## Computed effective electron mass and minimum direct gap for crystals of three elements

All values of effective electron mass and minimum direct gap in the table refer to 6 crystals of three elements and were computed with VASP at the HSE06 level. All calculations were carried out on structures that had been relaxed beforehand using r2SCAN.

| crystal | electron mass (mₑ) | minimum direct gap (eV) |
|---|---|---|
| Ca3SiO (Imma) | 0.11 | 0.629 |
| B3AsP2 (P3m1) | 0.30 | 3.530 |
| ScIn5N6 (P3m1) | 0.14 | 1.217 |
| Mg3Hg2S5 (I-4m2) | 0.24 | 1.966 |
| V2ZnO6 (C2/m) | 1.57 | 3.630 |
| SrCa2S3 (P-3m1) | 0.40 | 4.176 |

The minimum direct gap is largest for SrCa2S3 (4.176 eV) and smallest for Ca3SiO (0.629 eV). A larger minimum direct gap is mostly found in crystals whose effective electron mass is also larger. Not all pairs follow the trend. For V2ZnO6, the effective electron mass is larger than for SrCa2S3 (1.57 mₑ against 0.40 mₑ), while the minimum direct gap of V2ZnO6 (3.630 eV) is smaller than that of SrCa2S3 (4.176 eV).